**Calculated bulk modulus, Young's modulus and elastic constant C33: crystals that contain lead**

For 14 crystals that contain lead, we calculated the bulk modulus, Young's modulus and elastic constant C33 with PET-OMAD-S, using UPET 0.3.1. The results are collected in the table.

| crystal | structure | bulk modulus (GPa) | Young's modulus (GPa) | C33 (GPa) |
|---|---|---|---|---|
| Ca4Cu2PbBi | R-3m | 40 | 53.2 | 60.4 |
| GeSn2Pb4C | P-4m2 | 42 | 31.8 | 55.5 |
| Si3Sn2Pb3 | R3m | 44 | 49.3 | 82.5 |
| Ge3Pb | R3m | 48 | 49.5 | 85.5 |
| Pb3TeSeS | P3m1 | 48 | 59.8 | 62.6 |
| CaAl2SiPb | P3m1 | 48 | 43.6 | 64.6 |
| PbSnS2 | R-3m | 54 | 66.7 | 71.1 |
| CaPbS2 | R-3m | 57 | 83.0 | 96.7 |
| Li4Au2SnPb | R3m | 58 | 50.2 | 107.6 |
| Ge2PbC | P-6m2 | 68 | 95.1 | 149.7 |
| PtRhPb4 | I422 | 84 | 67.7 | 132.4 |
| SnPbC2 | P-4m2 | 113 | 163.7 | 169.3 |
| Si3Pb3N8 | P-6 | 113 | 158.2 | 288.5 |
| PbAs2O6 | P-31m | 117 | 141.4 | 137.5 |

- Crystals with a higher elastic constant C33 tend to have a higher bulk modulus as well.
- One exception is Si3Sn2Pb3, whose elastic constant C33 of 82.5 GPa is higher than the 62.6 GPa of Pb3TeSeS, whilst its bulk modulus, 44 GPa, is lower than 48 GPa.
- Of all crystals in the table, PbAs2O6 has the highest bulk modulus (117 GPa), and Ca4Cu2PbBi has the lowest bulk modulus (40 GPa).